Bulk modulus, effective hole mass and electronic permittivity of crystals that contain oxygen

The table below lists the bulk modulus, effective hole mass and electronic permittivity of 9 crystals that contain oxygen, all calculated with PBEsol in Quantum ESPRESSO.

| crystal | structure | bulk modulus (GPa) | hole mass (mₑ) | electronic relative permittivity |
|---|---|---|---|---|
| LiNO3 | R-3c | 44 | 3.509 | 2.692 |
| MgZnO2 | P4/mmm | 174 | 0.741 | 4.308 |
| PbTiO3 | cubic perovskite | 192 | 0.416 | 8.572 |
| TiO2 | Pnma | 65 | 2.848 | 4.321 |
| LiNbO3 | R3c | 115 | 1.858 | 5.460 |
| La2SeO2 | P-3m1 | 102 | 0.953 | 5.721 |
| Ba2ZrTiO6 | Fm-3m | 172 | 1.173 | 5.640 |
| GeO2 | rutile | 229 | 1.270 | 4.420 |
| ZrO2 | fluorite | 255 | 0.701 | 5.840 |

The highest bulk modulus belongs to ZrO2 (255 GPa) and the lowest to LiNO3 (44 GPa). Where the bulk modulus is higher, the effective hole mass tends to be smaller. With a bulk modulus of 229 GPa, GeO2 outranks MgZnO2 at 174 GPa. Its effective hole mass, however, comes out larger: 1.270 mₑ for GeO2 against 0.741 mₑ for MgZnO2.